## Crystals with the cubic perovskite structure: band gaps

Calculations with TPSS in VASP 6.6.1 were carried out for 10 crystals with the cubic perovskite structure, and the resulting band gaps are tabulated below. The crystal structures were relaxed with PBE before these calculations. Mean atomic masses are taken from the chemical formula and are not results of the calculations.

| crystal | band gap (eV) | mean atomic mass (u) |
|---|---|---|
| CaTiO3 | 1.95 | 27 |
| YAlO3 | 2.90 | 33 |
| TiGeO3 | 2.05 | 34 |
| SrTiO3 | 1.89 | 37 |
| LaAlO3 | 3.44 | 43 |
| BaTiO3 | 1.78 | 47 |
| NdCoO3 | 0.00 | 50 |
| NdRuO3 | 0.00 | 59 |
| PbTiO3 | 1.66 | 61 |
| CaOsS3 | 0.00 | 65 |

- A tendency is seen for the mean atomic mass to be lower in crystals whose band gap is larger.
- This does not hold for LaAlO3 and CaTiO3. The band gap of LaAlO3 is larger, 3.44 eV against 1.95 eV, while its mean atomic mass is higher, 43 u against 27 u.
- The series CaTiO3 1.95 eV, SrTiO3 1.89 eV, BaTiO3 1.78 eV follows one element down its group, and the band gap is lower at each step.